PBE calculations in GPAW 26.7.0 give the ionisation energy, band gap and electron affinity of the 12 films that contain germanium listed here. All structures had first been relaxed, using PBEsol.

\begin{tabular}{lrrrrr}
\hline
crystal & crystal structure & film & ionisation energy (eV) & band gap (eV) & electron affinity (eV) \\
\hline
SrAlGeH(11-20) & P3m1 & 8.5 Å & 4.0 & 0.5 & 3.407 \\
Si3GeSn2(010) & Imm2 & 8.3 Å, H-capped & 4.4 & 0.7 & 3.720 \\
Ge2SnTe2Se(11-20) & P3m1 & 4.2 Å & 4.5 & 0.8 & 3.702 \\
SiGeSn(100) & Imm2 & 8.2 Å, H-capped & 4.5 & 1.0 & 3.536 \\
Si5Ge(100) & I-4m2 & 7.7 Å, H-capped & 4.6 & 1.3 & 3.355 \\
TiSiGeC(11-20) & P3m1 & 5.4 Å & 4.6 & 0.5 & 4.118 \\
VGe2Sb(11-20) & R3m & 3.6 Å & 4.7 & 0.3 & 4.376 \\
SiGePbC(11-20) & R3m & 3.8 Å & 4.8 & 0.8 & 3.939 \\
Cd3Hg2Ge5N10(11-20) & – & 8 Å, Hg at the surface & 5.4 & 0.3 & 5.032 \\
ZnGeN2(100) & Pna2\_1 & 8.2 Å & 5.5 & 1.2 & 4.295 \\
MgGeSe3(11-20) & R3c & 13.2 Å & 5.8 & 0.5 & 5.319 \\
GeSnO4(010) & Cmmm & 13.1 Å & 7.4 & 1.0 & 6.412 \\
\hline
\end{tabular}

- GeSnO4(010) has the largest electron affinity, 6.412 eV, and Si5Ge(100) the smallest, 3.355 eV.
- As a rule, where the ionisation energy is higher, the electron affinity is larger too.
- Against this tendency, Si5Ge(100) has a higher ionisation energy than Si3GeSn2(010) (4.6 eV against 4.4 eV) and yet a smaller electron affinity (3.355 eV against 3.720 eV).
- Averaged over the 5 crystals that contain silicon, the electron affinity is 3.734 eV, against 4.649 eV for the others.